# Computed elastic constant C33, shear modulus and volume per atom for a set of crystals of space group R3

Calculations with SevenNet-l3i5 in SevenNet provide the elastic constant C33, shear modulus and volume per atom of 17 crystals of space group R3, which are set out in the table below. It should be kept in mind that the mean atomic mass is determined by the formula and is not an outcome of the calculations.

```
crystal,C33 (GPa),mean atomic mass (u),shear modulus (GPa),volume per atom (Å³)
AlGa6Sb7,55.3,93,17.11,29.6
Pt4Bi7Sb,111.0,197,14.25,26.2
Al2Cu3S6,92.3,40,17.64,19.7
ScTiBi2O6,60.9,61,30.98,13.4
KNaNb2O6,182.8,34,22.28,13.4
MgCdSn2O6,176.4,47,54.86,12.6
MgZn3Cu2O6,135.8,37,20.70,12.2
AlFeBi2O6,159.4,60,56.96,12.1
LiTaNbAgO6,166.7,48,34.61,12.1
Ti2RuBiO6,170.3,50,36.51,11.7
ScFe2RuO6,207.8,35,46.51,11.3
ScAl5N6,251.0,22,93.04,11.2
CoNi2WO6,195.7,46,59.94,10.9
ScAlO3,255.5,24,89.22,10.6
Li2NbPO6,112.5,23,37.99,10.0
Al3InO6,333.2,29,105.53,9.7
Mg2SiGeO6,306.3,25,101.30,9.5
```

- There is a general tendency for the elastic constant C33 to increase along with the shear modulus: a higher shear modulus usually goes together with a higher elastic constant C33.
- An exception can be seen in AlFeBi2O6 compared with KNaNb2O6, since AlFeBi2O6 has a higher shear modulus (56.96 GPa as opposed to 22.28 GPa) but a lower elastic constant C33 (159.4 GPa as opposed to 182.8 GPa).
- The highest elastic constant C33 in the table is found for Al3InO6, namely 333.2 GPa, and the lowest for AlGa6Sb7, namely 55.3 GPa.

It should be kept in mind that such calculations do not establish whether every one of these crystals can be synthesised, and some are known only as hypothetical structures.